# Table of minimum direct gaps for crystals that contain lead

Calculations with HSE06@PBE in GPAW supplied the minimum direct gaps shown below for 10 crystals that contain lead. All structures used here had first been relaxed with rVV10. The mean atomic mass is not a calculated result but follows directly from the formula.

```
crystal        structure  mean atomic mass (u)  minimum direct gap (eV)
ZnPb2F6           I4/mmm                    66                      6.3
LaNbPb2O6           Pmm2                    74                      3.1
NbPb2BiO6           Pmm2                    81                      2.6
ZnPbS2             P-6m2                    84                      1.1
SnPbO2                Cm                    89                      2.2
SnPbBr4           P4/nmm                   108                      2.5
ZnPbSe2             P3m1                   108                      1.8
MgPbTeSe             R3m                   110                      2.5
Sn3Pb3Te3SeS2         Cm                   125                      0.6
ZnPbTe2           P6_3mc                   132                      1.6
```

No crystal in the table exceeds the minimum direct gap of ZnPb2F6, which is 6.3 eV, and none falls below that of Sn3Pb3Te3SeS2, which is 0.6 eV. A higher mean atomic mass generally goes with a smaller minimum direct gap in this table, with some exceptions. Compared with ZnPbS2, MgPbTeSe has the higher mean atomic mass (110 u against 84 u) and yet the larger minimum direct gap (2.5 eV against 1.1 eV).